The following table contains calculated degree of spin polarisation near the Fermi level, density of states near the Fermi level and net spin moment per atom for 7 crystals that contain nickel. The calculations were done with rSCAN in Quantum ESPRESSO. Before these calculations, I relaxed all structures with PBE. The mean atomic mass in the table is not a result of the calculations but follows directly from the chemical formula.

| crystal | structure | degree of spin polarisation (%) | DOS within 0.2 eV of the Fermi level (states/eV per atom) | mean atomic mass (u) | net moment per atom (μB) |
|---|---|---|---|---|---|
| NiPd | C2/m | 80.7 | 1.30 | 82.6 | 0.6 |
| NiPd | CsCl type | 80.2 | 1.10 | 82.6 | 0.6 |
| Ni2Pt | Immm | 76.9 | 1.26 | 104.2 | 0.7 |
| NiPd | R-3m | 70.3 | 0.92 | 82.6 | 0.6 |
| FeNiPdPt | Pmmm | 55.2 | 0.57 | 104.0 | 1.3 |
| MnFeNi2 | Pmmm | 50.0 | 0.55 | 57.0 | 2.1 |
| Hf2CoNi3Si4 | C222 | 7.1 | 0.41 | 70.4 | 0.1 |

Crystals with a higher degree of spin polarisation near the Fermi level tend to have a higher density of states near the Fermi level as well, although the trend is not without exceptions. The tendency does not hold for NiPd (CsCl type) and Ni2Pt. The degree of spin polarisation near the Fermi level of NiPd (CsCl type) is higher (80.2 %, against 76.9 % for Ni2Pt). Its density of states near the Fermi level is lower (1.10 states/eV per atom, against 1.26 states/eV per atom). In this set, the degree of spin polarisation near the Fermi level is highest for NiPd (C2/m) and lowest for Hf2CoNi3Si4. The mean degree of spin polarisation near the Fermi level is 71.6 % among the 4 crystals that contain palladium and 44.7 % among the others.